For 10 crystals of space group Pm, we collect here the formation energy and mean nearest-neighbour distance as obtained from r2SCAN calculations carried out in VASP. A calculation of this type cannot tell us whether each crystal is possible to make. Some of those listed have only been described on paper.

\begin{tabular}{lrr}
\hline
crystal & formation energy (eV/atom) & mean nearest-neighbour distance (Å) \\
\hline
Zr2HfWSi4 & -0.639 & 2.55 \\
Zr2TiWSi4 & -0.620 & 2.53 \\
Hf2Ti5IrSi8 & -0.714 & 2.50 \\
Al7BSb4As4 & -0.218 & 2.45 \\
Pt4Si3Ge & -0.634 & 2.43 \\
NiPd3Pt4Si8 & -0.601 & 2.40 \\
Si3Ge5 & 0.013 & 2.40 \\
AlIn5Sb4N2 & -0.003 & 2.39 \\
Co2NiPtGe4 & -0.248 & 2.37 \\
Si3Sn3P8 & 0.111 & 2.31 \\
\hline
\end{tabular}

The formation energy and the mean nearest-neighbour distance broadly move in opposite directions: where the formation energy is higher, the mean nearest-neighbour distance is usually smaller. Among the departures from this tendency is Si3Ge5. Its formation energy of 0.013 eV/atom exceeds the -0.248 eV/atom of Co2NiPtGe4, whereas its mean nearest-neighbour distance (2.40 Å) is larger than the 2.37 Å found for Co2NiPtGe4.